### Mean nearest-neighbour distance, formation energy and band gap of crystals that contain magnesium

Calculations with LDA in CP2K provide the mean nearest-neighbour distance, formation energy and band gap of the 14 crystals that contain magnesium shown in the table below.

\begin{tabular}{lrrrr}
\hline
crystal & structure & mean nearest-neighbour distance (Å) & formation energy (eV/atom) & band gap (eV) \\
\hline
MgPbSe2 & P-6m2 & 2.63 & -0.546 & 0.0 \\
Mg2In3As3 & P4mm & 2.91 & -0.005 & 0.0 \\
Mg3CdTe4 & Pm & 2.78 & -0.704 & 1.7 \\
MgPbBi2 & P4/mmm & 3.26 & -0.044 & 0.0 \\
MgCdPb2N4 & I-4 & 2.12 & 0.065 & 0.0 \\
Mg2CdSn5Se8 & Pm & 2.66 & -0.500 & 0.5 \\
MgCdSe2 & Cm & 2.57 & -0.848 & 1.3 \\
MgZn2Al2Si3N8 & Pm & 1.79 & -1.264 & 2.4 \\
MgSc2S4 & spinel & 2.46 & -1.966 & 1.3 \\
Mg6SnSb & Amm2 & 3.03 & -0.073 & 0.0 \\
MgCdI2Br2 & Pmm2 & 2.64 & -1.223 & 2.0 \\
Mg3PbS4 & Pm-3m & 2.69 & -1.178 & 0.0 \\
Mg8SiPb3 & Pm-3m & 2.84 & -0.123 & 0.0 \\
MgGePb2N4 & I-4 & 2.00 & -0.073 & 0.0 \\
\hline
\end{tabular}

Within this set, the highest formation energy belongs to MgCdPb2N4 (0.065 eV/atom), while the lowest formation energy is found for MgSc2S4 (-1.966 eV/atom). The formation energy and the band gap move in opposite directions in most cases, though not in every pair of crystals. One departure concerns Mg2CdSn5Se8 and Mg3PbS4. With a formation energy of -0.500 eV/atom, Mg2CdSn5Se8 exceeds Mg3PbS4 (-1.178 eV/atom), while its band gap, at 0.5 eV, is larger than that of Mg3PbS4, at 0.0 eV.